### Crystals of space group R3 that contain oxygen and their computed maximum atomic spin moment and band gap

The table below covers 6 crystals of space group R3 that contain oxygen. For each one it gives the maximum atomic spin moment and band gap as I computed them with PW91 in SIESTA 5.4.2. The crystal structures come from a prior PBEsol relaxation.

| crystal | max. spin moment of an atom (μB) | band gap (eV) |
|---|---|---|
| Ti2ZnNiO6 | 1.512 | 1.32 |
| Ti2CdNiO6 | 1.531 | 1.32 |
| TiV2RuO6 | 1.719 | 0.00 |
| Cr2AlGaO6 | 2.807 | 1.87 |
| V2AlGaO6 | 1.832 | 0.00 |
| MgTi2NiO6 | 1.505 | 1.38 |

The band gap tells you little about the maximum atomic spin moment in this table. I don't see a consistent pattern. Averaged over the 3 crystals that contain nickel, the band gap is 1.34 eV. For the rest it is 0.62 eV. Band gaps calculated with PW91 are usually smaller than measured ones.